A table of density of states at the Fermi level, density and lattice parameter a for crystals of space group P4/mmm

Calculated values of density of states at the Fermi level, density and lattice parameter a for 7 crystals of space group P4/mmm are collected in the table. All calculations used PBEsol and were run in GPAW 26.7.0.

| crystal | DOS at the Fermi level (states/eV per atom) | density (g/cm³) | a (Å) |
|---|---|---|---|
| Ba2ZrNbO6 | 0.216 | 6.6 | 4.124 |
| YInN2 | 0.017 | 7.1 | 3.367 |
| ZnCdO2 | 0.056 | 7.6 | 3.193 |
| ZrNbCN | 0.350 | 7.7 | 3.168 |
| CdPbO2 | 0.100 | 9.6 | 3.503 |
| HfVNi2 | 1.397 | 10.6 | 2.966 |
| HfTaNi2 | 0.976 | 13.3 | 3.080 |

The lattice parameter a broadly decreases as the density of states at the Fermi level increases across the table. One departure from this trend concerns Ba2ZrNbO6 and YInN2. Although the density of states at the Fermi level of Ba2ZrNbO6 is higher (0.216 states/eV per atom versus 0.017 states/eV per atom), its lattice parameter a is larger (4.124 Å versus 3.367 Å). Splitting the table into the 3 crystals that contain oxygen and the rest gives a mean density of states at the Fermi level of 0.124 states/eV per atom for the first group and 0.685 states/eV per atom for the second.